Band gap on the k-point mesh, formation energy and net spin moment per atom, calculated with PBE+U in VASP 6.6.1, for 8 crystals that contain manganese. Values are below. A gap below 0.1 eV counts as zero.

```json
[
  {"crystal": "Gd2Mn12As3P4", "structure": "P-6", "gap on the k-point mesh (eV)": 0.00, "formation energy (eV/atom)": -0.54, "net moment per atom (μB)": 0.51},
  {"crystal": "Eu3MnFeC6", "structure": "P6_3/m", "gap on the k-point mesh (eV)": 0.00, "formation energy (eV/atom)": -0.03, "net moment per atom (μB)": 1.64},
  {"crystal": "MnCoAgF6", "structure": "P321", "gap on the k-point mesh (eV)": 0.14, "formation energy (eV/atom)": -2.23, "net moment per atom (μB)": 0.78},
  {"crystal": "Rb2MnCu3F10", "structure": "P-1", "gap on the k-point mesh (eV)": 0.53, "formation energy (eV/atom)": -2.38, "net moment per atom (μB)": 0.25},
  {"crystal": "Y2Mn3Sb3O14", "structure": "C2/m", "gap on the k-point mesh (eV)": 1.26, "formation energy (eV/atom)": -2.48, "net moment per atom (μB)": 0.18},
  {"crystal": "MnCdFe4O8", "structure": "F-43m", "gap on the k-point mesh (eV)": 1.67, "formation energy (eV/atom)": -1.73, "net moment per atom (μB)": 1.07},
  {"crystal": "Nb2Mn2Zn2O9", "structure": "P-3c1", "gap on the k-point mesh (eV)": 2.00, "formation energy (eV/atom)": -2.44, "net moment per atom (μB)": 0.00},
  {"crystal": "CsMnBe3F9", "structure": "P-6c2", "gap on the k-point mesh (eV)": 5.11, "formation energy (eV/atom)": -3.41, "net moment per atom (μB)": 0.36}
]
```

Formation energy and net spin moment per atom tend to rise together here. There are exceptions. Nb2Mn2Zn2O9 is an exception with respect to CsMnBe3F9. Its formation energy is higher (-2.44 eV/atom against -3.41 eV/atom), but its net spin moment per atom is smaller (0.00 μB against 0.36 μB).